**Density of states near the Fermi level, mean nearest-neighbour distance and formation energy of crystals of space group Pm**

Each row holds one of 9 crystals of space group Pm, with its density of states near the Fermi level, mean nearest-neighbour distance and formation energy as calculated by r2SCAN in GPAW 26.7.0.

| crystal | DOS within 0.2 eV of the Fermi level (states/eV per atom) | mean nearest-neighbour distance (Å) | formation energy (eV/atom) |
|---|---|---|---|
| HfTiMo2Si4 | 0.633 | 2.51 | -0.48 |
| HfTiV2Si4 | 0.575 | 2.47 | -0.56 |
| HfTiW2Si4 | 0.566 | 2.51 | -0.34 |
| Ti3VSi4 | 0.501 | 2.46 | -0.69 |
| Ta3WSi2Ge2 | 0.410 | 2.59 | -0.11 |
| In3CuAg2Sn2 | 0.404 | 2.79 | 0.07 |
| HfNi2PtSi4 | 0.387 | 2.36 | -0.47 |
| Pt4SiPb3 | 0.339 | 2.58 | -0.33 |
| NiPtIr2Si4 | 0.214 | 2.38 | -0.67 |

The table's highest formation energy belongs to In3CuAg2Sn2 (0.07 eV/atom), its lowest to Ti3VSi4 (-0.69 eV/atom). The formation energy and the mean nearest-neighbour distance tend to rise together: a higher formation energy usually comes with a larger mean nearest-neighbour distance. Compare HfNi2PtSi4 with HfTiV2Si4: HfNi2PtSi4 has a higher formation energy (-0.47 eV/atom against -0.56 eV/atom), and still its mean nearest-neighbour distance is smaller (2.36 Å against 2.47 Å). Averaged over the 4 crystals that contain titanium, the formation energy comes to -0.52 eV/atom. The other crystals give a mean of -0.30 eV/atom.